Outward shift of the neighbours, defect formation energy and density of states near the Fermi level of point defects in crystals that contain phosphorus

Quantum ESPRESSO 7.5 calculations with PBEsol give the outward shift of the neighbours, defect formation energy and density of states near the Fermi level listed here for 6 point defects in crystals that contain phosphorus.

```
crystal  crystal structure                              defect  mean outward shift of neighbours (Å)  defect formation energy (eV)  DOS within 0.4 eV of the Fermi level (states/eV per atom)
NbPS                  Immm         P vacancy, cell of 29 atoms                                -0.012                           1.7                                                      0.507
WP                  I4_1md         W vacancy, cell of 35 atoms                                -0.087                           0.4                                                      0.428
CaPd2P2             I4/mmm        Pd vacancy, cell of 24 atoms                                -0.042                           1.0                                                      0.373
TaWMoP3               Amm2  W-on-Ta antisite, cell of 30 atoms                                -0.023                           1.0                                                      0.408
BaIr2P2             I4/mmm         P vacancy, cell of 24 atoms                                -0.009                           2.2                                                      0.443
SrCuP             P6_3/mmc         P vacancy, cell of 23 atoms                                 0.254                           3.7                                                      0.265
```

No clear trend links the density of states near the Fermi level to the defect formation energy in these crystals. The density of states near the Fermi level is highest for the P vacancy in NbPS, at 0.507 states/eV per atom, and lowest for the P vacancy in SrCuP, at 0.265 states/eV per atom. Neutral defects only. Atoms are exchanged with the pure elements.